## Elastic constant C44 and Young's modulus of crystals that contain magnesium

For 15 crystals that contain magnesium, the elastic constant C44 and Young's modulus below were computed with SevenNet-l3i5+D3(BJ) using SevenNet.

```
crystal	structure	C44 (GPa)	Young's modulus (GPa)
Cs3MgCl5	I4/mcm	9.81	18.83
Mg2SbI	R3m	8.01	23.01
Mg3Bi2	P-3m1	13.29	27.58
MgCdTe2	I-42d	16.34	30.02
Mg2PCl	R3m	11.70	36.05
Mg4Cd3Se3S4	R3m	11.68	38.63
MgSn2PbO4	I4mm	10.45	39.39
MgCdSe2	I-42d	21.04	39.86
MgCdS2	I-42d	21.63	41.03
BaMgTeSe	R3m	21.73	47.89
MgSnO2	I4mm	8.05	57.38
MgHf2CdO6	R3	46.88	151.12
Mg2GeO4	P-3m1	62.82	163.71
Mg2AlGa3O8	R-3m	67.38	199.95
Mg3Zn2O5	R-3m	75.87	219.18
```

The elastic constant C44 mostly rises with the Young's modulus: a higher Young's modulus tends to come with a higher elastic constant C44. Compare MgSnO2 and MgCdTe2: the Young's modulus is 57.38 GPa against 30.02 GPa, so higher for MgSnO2, but the elastic constant C44 of MgSnO2, 8.05 GPa, is lower than the 16.34 GPa of MgCdTe2.

A further exception concerns MgSn2PbO4 and Mg3Bi2. Although the Young's modulus of MgSn2PbO4 is higher (39.39 GPa against 27.58 GPa), its elastic constant C44 is lower (10.45 GPa against 13.29 GPa). The highest elastic constant C44 belongs to Mg3Zn2O5 (75.87 GPa), the lowest to Mg2SbI (8.01 GPa).